The table lists maximum zone-centre phonon frequency without LO shift and density for 14 crystals that contain copper, all calculated with SevenNet-l3i5 in SevenNet.

```
crystal       structure  max. phonon at Γ, no LO shift (cm⁻¹)  density (g/cm³)
Li4CuF5          I4/mmm                                476.16            3.222
CuCrO2             R-3m                                584.43            5.334
Cu4SiSnO8         F-43m                                701.21            5.850
Cu2O              Pn-3m                                567.00            6.062
Cu2SnO4          spinel                                541.00            6.246
ZnCuO2         I4_1/amd                                423.47            6.796
Cu4HN             P-43m                               1165.85            6.879
CaCuPbO4           I4mm                                630.07            7.006
Mn2Cu2AsP          P4mm                                347.02            7.290
CoNiCu2              Cm                                294.29            9.025
Cu3Ag3Sn2           R3m                                149.21            9.148
Cu3Pd3Sn2          Pmm2                                193.87            9.930
CuPtSb     half-Heusler                                172.57           11.060
NiCu2Ir            P4mm                                208.44           12.526
```

Most crystals with a higher density have a lower maximum zone-centre phonon frequency without LO shift, but the trend is not strict. Compare Cu4HN with Li4CuF5: Cu4HN has the higher density (6.879 g/cm³ against 3.222 g/cm³) but the higher maximum zone-centre phonon frequency without LO shift (1165.85 cm⁻¹ against 476.16 cm⁻¹). The highest maximum zone-centre phonon frequency without LO shift in the table is that of Cu4HN (1165.85 cm⁻¹), the lowest that of Cu3Ag3Sn2 (149.21 cm⁻¹). Matching density does not mean matching maximum zone-centre phonon frequency without LO shift here. ZnCuO2 (6.796 g/cm³) has a maximum zone-centre phonon frequency without LO shift of 423.47 cm⁻¹, Cu4HN (6.879 g/cm³) one of 1165.85 cm⁻¹.